Calculated lattice parameter a, elastic constant C12, elastic constant C44 and elastic constant C33 for a set of crystals of space group R3m that contain selenium

The table lists lattice parameter a, elastic constant C12, elastic constant C44 and elastic constant C33 for 6 crystals of space group R3m that contain selenium, calculated at the PBE+D3 level with CP2K 2026.2.

```
crystal    a (Å)  C12 (GPa)  C44 (GPa)  C33 (GPa)
BiSbTe2Se  4.306       18.6      14.41         22
Ga2TeSe    3.980       21.0      11.46         31
In2SeS     3.990       22.2      10.56         35
In2TeSe    4.237       17.3       9.07         29
AuSbSeS    4.121       26.4       0.95        161
HgPbSe2    4.352       27.7       0.92         28
```

The lattice parameter a ranges from 3.980 Å for Ga2TeSe to 4.352 Å for HgPbSe2. Lattice parameter a and elastic constant C33 tend to move in opposite directions across the table. An exception is AuSbSeS: its lattice parameter a is larger than that of Ga2TeSe (4.121 Å against 3.980 Å), yet its elastic constant C33 is higher (161 GPa against 31 GPa).